Calculations with PBE+D3(BJ) in VASP supplied the band gap, lattice parameter a and density for the 8 crystals of space group Pmm2 listed here.

| crystal | band gap (eV) | a (Å) | density (g/cm³) |
|---|---|---|---|
| Ca2MgCdF8 | 4.83 | 3.8056 | 4.0 |
| Zr3TiSe8 | 0.21 | 3.6833 | 5.3 |
| NbReSn2S8 | 0.00 | 3.3774 | 5.3 |
| Al2GaInN4 | 0.73 | 3.2693 | 4.8 |
| Mo3SnSe4S4 | 0.00 | 3.2436 | 5.9 |
| ZrMoPCl | 0.00 | 3.2172 | 6.2 |
| VMo3S8 | 0.00 | 3.1471 | 4.9 |
| ZrSiGe2O8 | 2.44 | 2.9728 | 5.0 |

A mean band gap of 0.00 eV is found for the 3 entries that contain molybdenum, compared with 1.64 eV for the rest. The table points to an inverse tendency: the band gap mostly declines as the density grows. The tendency does not hold everywhere. For Zr3TiSe8, the density is 5.3 g/cm³, above the 4.9 g/cm³ of VMo3S8, but the band gap of Zr3TiSe8, 0.21 eV, is larger than that of VMo3S8, 0.00 eV.